Young's modulus, Poisson's ratio and volume per atom across crystals that contain niobium

The following table gives Young's modulus, Poisson's ratio and volume per atom for 9 crystals that contain niobium. The values were obtained from PET-OMat-S calculations performed with UPET 0.3.1.

| crystal | structure | Young's modulus (GPa) | Poisson's ratio | volume per atom (Å³) |
|---|---|---|---|---|
| Ti3NbSi4Ge4 | C2 | 230.5 | 0.211 | 15.277 |
| Hf2Nb3N5 | P-6m2 | 446.5 | 0.237 | 11.416 |
| Ta3Nb3AsP5 | Cm | 271.9 | 0.263 | 16.306 |
| NbSnBi | Cc | 121.2 | 0.278 | 23.924 |
| NbCr4N5 | Immm | 290.1 | 0.280 | 9.282 |
| TiNbMoC2 | R3m | 292.1 | 0.284 | 12.277 |
| Nb5MnGe2 | P-4m2 | 188.6 | 0.308 | 16.347 |
| Nb5CN4 | I4/m | 309.6 | 0.318 | 11.172 |
| Nb2CrMo3 | R-3m | 119.6 | 0.404 | 16.461 |

The Young's modulus and the Poisson's ratio of these crystals do not appear to be related in any systematic way.